Calculated outward shift of the neighbours and density of states near the Fermi level of point defects in crystals that contain iron

The following 8 point defects in crystals that contain iron were calculated with PBEsol, using GPAW 26.7.0. For each crystal the table shows the outward shift of the neighbours and density of states near the Fermi level.

```
crystal  crystal structure                                                       defect  mean outward shift of neighbours (Å)  DOS within 0.4 eV of the Fermi level (states/eV per atom)
Fe2B                I4/mcm                           B-on-Fe antisite, cell of 24 atoms                                   0.0                                                        0.9
Fe7Ru                Im-3m                          Fe-on-Ru antisite, cell of 32 atoms                                   0.0                                                        1.0
AlFe3                Fm-3m  Al-on-Fe antisite (next to 4 Al and 4 Fe), cell of 32 atoms                                   0.1                                                        0.9
Al6Fe                 Cmcm                                 Fe vacancy, cell of 27 atoms                                   0.0                                                        0.4
CrFeB4               P-6m2                          Cr-on-Fe antisite, cell of 24 atoms                                   0.0                                                        0.5
YAl8Fe4             I4/mmm                  Al vacancy (14-fold site), cell of 25 atoms                                   0.0                                                        0.6
MnFe             CsCl type                          Fe-on-Mn antisite, cell of 32 atoms                                   0.0                                                        1.3
FeCo2Ge            Heusler                          Co-on-Ge antisite, cell of 32 atoms                                   0.0                                                        0.8
```

Knowing the density of states near the Fermi level of a crystal in this table tells you little about its outward shift of the neighbours.